**Table of crystals that contain nickel with transverse speed of sound and Poisson's ratio**

This table holds transverse speed of sound and Poisson's ratio of 14 crystals that contain nickel. None of it is measured. I calculated everything with EAM in LAMMPS 22 Jul 2025. I took the mean atomic mass from the formula, not from the calculations.

\begin{tabular}{lrrrr}
\hline
crystal & structure & transverse speed of sound (km/s) & mean atomic mass (u) & Poisson's ratio \\
\hline
CoNiCu2 & P4mm & 2.7 & 61.18 & 0.2979 \\
Co4Ni5Cu3 & Pmm2 & 2.9 & 59.99 & 0.3097 \\
CoNi5CuPt & I2\_12\_12\_1 & 2.5 & 76.38 & 0.3287 \\
Ni2Cu5 & C2/m & 2.6 & 62.16 & 0.3296 \\
Co3Ni4Pd & P2/m & 2.6 & 64.75 & 0.3327 \\
Al8Co3Ni & Pm-3m & 3.2 & 37.61 & 0.3386 \\
Fe2Co3Ni2Pd & Pmm2 & 2.4 & 64.04 & 0.3525 \\
CoNi3Pd2 & C2 & 2.2 & 74.64 & 0.3525 \\
Co5Ni2Pt3 & P4/mmm & 2.1 & 99.73 & 0.3599 \\
Fe5Ni2 & C2/m & 2.2 & 56.66 & 0.3660 \\
Fe2CoNi3Pt2 & Pmmm & 2.0 & 92.11 & 0.3686 \\
Fe2Co5NiPt8 & I-42m & 2.0 & 126.61 & 0.3696 \\
CoNiPt4 & P4/nmm & 1.9 & 149.66 & 0.3719 \\
Ni2CuAu5 & P2/m & 1.5 & 145.72 & 0.3912 \\
\hline
\end{tabular}

The transverse speed of sound and the Poisson's ratio tend to move in opposite directions here. One exception: Al8Co3Ni has a higher transverse speed of sound than CoNi5CuPt, 3.2 km/s against 2.5 km/s, but its Poisson's ratio is higher, 0.3386 against 0.3287. The transverse speed of sound is highest for Al8Co3Ni, with 3.2 km/s, and lowest for Ni2CuAu5, with 1.5 km/s.